### Table: density of states near the Fermi level, volume per atom and density of crystals that contain indium

I've put the density of states near the Fermi level, volume per atom and density of 10 crystals that contain indium into the table below. The figures come from PBEsol calculations run in GPAW. The mean atomic masses come straight from the chemical formulae rather than from the calculations.

\begin{tabular}{lrrrr}
\hline
crystal & DOS within 0.2 eV of the Fermi level (states/eV per atom) & mean atomic mass (u) & volume per atom (Å³) & density (g/cm³) \\
\hline
In2SbAs (P4/mmm) & 0.579 & 106.6 & 25.0 & 7.066 \\
MnInNiPt (F-43m) & 0.590 & 105.9 & 14.7 & 11.949 \\
Li4InAgPb2 (R-3m) & 0.325 & 83.1 & 18.8 & 7.356 \\
NaInCu2O4 (Amm2) & 0.243 & 41.1 & 11.7 & 5.851 \\
InAgPb2 (P-6m2) & 0.430 & 159.3 & 27.2 & 9.738 \\
BaIn (CsCl type) & 0.840 & 126.1 & 36.5 & 5.728 \\
In4CuAu3 (P2/m) & 0.422 & 139.2 & 21.0 & 11.005 \\
Li2MgIn (Heusler) & 0.300 & 38.3 & 18.3 & 3.480 \\
Mn3In2Ru3C2 (P4mm) & 0.644 & 72.2 & 12.7 & 9.401 \\
MgInB2C2 (Pmm2) & 0.178 & 30.8 & 11.6 & 4.415 \\
\hline
\end{tabular}

The volume per atom ranges from 11.6 Å³ for MgInB2C2 up to 36.5 Å³ for BaIn. Broadly, the higher the mean atomic mass, the larger the volume per atom, though the rule is not strict. Take Mn3In2Ru3C2 and Li2MgIn, which do not fit: the mean atomic mass of Mn3In2Ru3C2 is higher (72.2 u, against 38.3 u for Li2MgIn), whilst its volume per atom is smaller (12.7 Å³, against 18.3 Å³). With a mean atomic mass of 106.6 u, In2SbAs is very close to MnInNiPt at 105.9 u. Their volume per atom is another matter, at 25.0 Å³ and 14.7 Å³ respectively.